# Minimum direct gap, formation energy and effective hole mass for a set of crystals that contain silicon

This table holds calculated minimum direct gap, formation energy and effective hole mass for 10 crystals that contain silicon. The method is PBEsol, the program VASP.

| crystal | minimum direct gap (eV) | formation energy (eV/atom) | hole mass (mₑ) |
|---|---|---|---|
| SiP2O7 (P6_3/m) | 6.000 | -2.44 | 1.862 |
| SiAs2O7 (P6_3/m) | 3.127 | -1.64 | 2.872 |
| Si2SnC3 (P3m1) | 2.386 | 0.22 | 0.492 |
| HfSi5N8 (R-3m) | 1.774 | -1.08 | 0.614 |
| SiSn3O8 (Pmmm) | 1.067 | -1.89 | 1.755 |
| ZnSiAs2 (I-42d) | 1.031 | -0.17 | 0.144 |
| TiSi2C3 (Cmc2_1) | 0.998 | -0.15 | 1.342 |
| Cu4SiCS6 (C2) | 0.807 | -0.14 | 0.608 |
| Si3Ge7 (Imm2) | 0.762 | 0.01 | 0.098 |
| ZnSiSbP (I2_12_12_1) | 0.369 | -0.06 | 0.155 |

Crystals with a larger effective hole mass mostly have a lower formation energy. Against this tendency, Si2SnC3 has a larger effective hole mass than ZnSiAs2 (0.492 mₑ against 0.144 mₑ) and yet a higher formation energy (0.22 eV/atom against -0.17 eV/atom).